### A comparison of ionisation energy, minimum direct gap, electron affinity and effective electron mass across single layers

Here we consider 8 single layers and report their ionisation energy, minimum direct gap, electron affinity and effective electron mass, which were calculated at the PBEsol level with ABINIT 10.8.3. The crystal structures entering these calculations had been relaxed with PBE in a prior step.

| crystal | ionisation energy (eV) | minimum direct gap (eV) | electron affinity (eV) | electron mass (mₑ) |
|---|---|---|---|---|
| BN | 5.90 | 4.602 | 1.302 | 0.92 |
| CuCl | 5.65 | 1.465 | 4.186 | 0.51 |
| AlN | 5.41 | 3.615 | 2.489 | 0.48 |
| CuBr | 5.26 | 1.506 | 3.755 | 0.41 |
| CuI | 4.80 | 2.043 | 2.753 | 0.34 |
| InBr | 5.10 | 2.345 | 2.774 | 0.28 |
| InI | 4.94 | 2.068 | 2.873 | 0.23 |
| GaN | 5.41 | 2.470 | 3.245 | 0.23 |

At one end of the range stands BN, with an ionisation energy of 5.90 eV, and at the other CuI, with 4.80 eV. A higher ionisation energy generally goes along with a larger effective electron mass in this set. Among the departures from this tendency is GaN. Its ionisation energy of 5.41 eV exceeds the 4.80 eV of CuI, whereas its effective electron mass (0.23 mₑ) is smaller than the 0.34 mₑ found for CuI. The 3 crystals that contain nitrogen have a mean ionisation energy of 5.57 eV, compared with 5.15 eV for the rest.